Band gap, maximum atomic spin moment and effective electron mass of crystals that contain manganese

This table covers 6 crystals that contain manganese. Their band gap, maximum atomic spin moment and effective electron mass were calculated in VASP at the SCAN level. Before these calculations, the crystal structures were relaxed with PBEsol.

```
crystal   structure  band gap (eV)  max. spin moment of an atom (μB)  electron mass (mₑ)
KMnAuS2       I-4m2          0.608                               4.3                0.20
NaMnCl3         R-3          3.341                               4.5                4.45
MnBiS2Cl       C2/m          1.099                               4.5                0.54
MnCdS2           Cm          1.830                               4.3                0.26
MnCdSeS          Cm          0.889                               4.4                0.12
MnO            R-3m          1.745                               4.4                0.33
```

On the whole, entries whose effective electron mass is larger also show a larger maximum atomic spin moment. MnCdS2 runs against this trend: its effective electron mass is larger than that of MnCdSeS (0.26 mₑ against 0.12 mₑ), yet its maximum atomic spin moment, at 4.3 μB, is smaller than the 4.4 μB of MnCdSeS. Of all entries, NaMnCl3 has the largest effective electron mass, at 4.45 mₑ, and MnCdSeS the smallest, at 0.12 mₑ.